The table lists 6 crystals that contain germanium. For each, it gives the shear modulus, Poisson's ratio, maximum zone-centre phonon frequency without LO shift and elastic constant C44. All values were calculated with PET-OMAD-S in UPET.

| crystal | shear modulus (GPa) | Poisson's ratio | max. phonon at Γ, no LO shift (cm⁻¹) | C44 (GPa) |
|---|---|---|---|---|
| Be2GeSnP4 (I-4) | 50.0 | 0.24 | 608.1 | 62.65 |
| MgGeP2 (I-42d) | 30.0 | 0.31 | 374.4 | 41.29 |
| Mg2Ge2N3Cl3 (R3) | 32.6 | 0.32 | 740.9 | 13.14 |
| Zr3Ge3N8 (R-3m) | 111.5 | 0.27 | 770.8 | 90.39 |
| Li2WGeO6 (R-3) | 102.4 | 0.24 | 888.1 | 122.33 |
| MgGeAs2 (I-42d) | 24.6 | 0.31 | 286.2 | 32.49 |

A higher maximum zone-centre phonon frequency without LO shift mostly goes with a higher shear modulus. The link is not strict. An exception is Mg2Ge2N3Cl3 compared with Be2GeSnP4. Its maximum zone-centre phonon frequency without LO shift is higher: 740.9 cm⁻¹ versus 608.1 cm⁻¹. Its shear modulus is lower: 32.6 GPa versus 50.0 GPa. The top value of the maximum zone-centre phonon frequency without LO shift belongs to Li2WGeO6: 888.1 cm⁻¹. The bottom value belongs to MgGeAs2: 286.2 cm⁻¹.